Crystals of space group P3m1: density and volume per atom

Here we give the density and volume per atom of 13 crystals of space group P3m1. The values come from PBE calculations in VASP.

| crystal | density (g/cm³) | volume per atom (Å³) |
|---|---|---|
| AlGaIn4Sb6 | 5.181 | 34.36 |
| Zn3CdTe4 | 5.460 | 31.13 |
| AlIn2BiP2 | 5.158 | 28.31 |
| AlSbAsP | 3.809 | 27.75 |
| Cd2Hg2SeS3 | 6.047 | 27.50 |
| Mn3CdSe4 | 4.565 | 26.97 |
| Ge7Sn | 5.129 | 25.38 |
| K2NaNb3S9 | 3.090 | 23.95 |
| Mg3Zn3TeS5 | 3.328 | 23.16 |
| Si3Ge3Sn2C2 | 4.771 | 19.62 |
| In2Au3Pd3Sn | 11.935 | 19.46 |
| Nb2W3Mo | 13.870 | 16.63 |
| AlCu2Ag | 7.660 | 14.20 |

The density ranges from 3.090 g/cm³ for K2NaNb3S9 to 13.870 g/cm³ for Nb2W3Mo. Knowing the volume per atom of a crystal here does not tell us much about its density.

We use a simple rule. Density equals mean atomic mass divided by volume per atom. For masses in u and volumes in Å³, the result times 1.6605 is in g/cm³. Si3Ge3Sn2C2 and In2Au3Pd3Sn are close in volume per atom, with 19.62 Å³ and 19.46 Å³. In density they are far apart, at 4.771 g/cm³ and 11.935 g/cm³.